### Films with (010) faces, electron affinity and minimum direct gap

I ran PBE calculations in GPAW on 10 films with (010) faces to get their electron affinity and minimum direct gap. The table gives the results. I used structures relaxed with r2SCAN as input for these calculations.

```
crystal          crystal structure             film  electron affinity (eV)  minimum direct gap (eV)
Ga3Sb2As(010)                 Imm2            6.3 Å                     4.7                    0.561
Al4GaAs5(010)                   Cm            6.0 Å                     4.9                    0.646
SiGe3(010)                    Imm2  6.5 Å, H-capped                     3.6                    0.886
Al2GaAs3(010)                 Imm2           18.3 Å                     4.0                    1.544
AlAgO2(010)                 Pna2_1            3.4 Å                     4.5                    1.614
CaC2(010)                     C2/c            6.1 Å                     3.0                    1.863
AlGaIn2P4(010)                  Cm            4.0 Å                     3.5                    2.207
MgCd2Te2Se(010)                 Cm            4.5 Å                     3.4                    2.283
Zn2BeSeS2(010)                Imm2           16.7 Å                     3.2                    2.645
CaCl2(010)                    Pnnm            6.5 Å                     2.4                    5.356
```

Al4GaAs5(010) has the largest electron affinity in the table, 4.9 eV, and CaCl2(010) the smallest, 2.4 eV. There is a tendency for the minimum direct gap to be smaller in crystals whose electron affinity is larger, but it does not hold for every pair. Compare AlAgO2(010) with SiGe3(010): the first has the larger electron affinity (4.5 eV against 3.6 eV) and still the larger minimum direct gap (1.614 eV against 0.886 eV).